### Table of distance to the site's neighbours, gap between filled and empty levels and change in volume per atom: point defects in crystals that contain zirconium

This table holds calculated distance to the site's neighbours, gap between filled and empty levels and change in volume per atom for 11 point defects in crystals that contain zirconium. The method was PBE, and the program was VASP 6.6.1.

```
crystal     crystal structure                                                               defect  mean distance to neighbours (Å)  gap between filled and empty levels (eV)  change in volume (%)
Ba2ZrTiO6                P4mm                                                              8.33% N                           2.1069                                      0.49                   1.2
Mg2Zr3O8               P6_3mc                                           La-doped, cell of 26 atoms                           2.3842                                      0.46                   0.9
Zr2TiSiO8               I-4m2                                           Sb-doped, cell of 48 atoms                           1.9709                                      0.38                   1.5
Ba2ZrHfO6               Fm-3m                                                                25% V                           2.0248                                      0.29                  -1.8
BaZrO3       cubic perovskite                                           Ni-doped, cell of 40 atoms                           2.0055                                      0.25                  -2.6
ZrMnO3                    R3c                                           In-doped, cell of 40 atoms                           2.4066                                      0.20                   1.8
ZrHf2TiO8                Pmm2                                                              12.5% N                           2.1150                                      0.00                   1.4
ZrTi2Pb3O9               Pmm2                                                              11.1% N                           2.0914                                      0.00                  -0.4
Zr2TiGeO8                Pmmm                                                               25% La                           2.3286                                      0.00                   5.3
ZrHfSi2O8               I-4m2                                           In-doped, cell of 48 atoms                           1.9910                                      0.00                   3.1
ZrSiO4                  I-4m2  Ta-doped, −3.6% biaxial strain in the (001) plane, cell of 30 atoms                           1.9461                                      0.00                  -0.5
```

Split by whether they contain barium, the crystals give mean gaps between filled and empty levels of 0.34 eV for the 3 that do and 0.13 eV for the others. Knowing the gap between filled and empty levels of a crystal here says little about its change in volume per atom.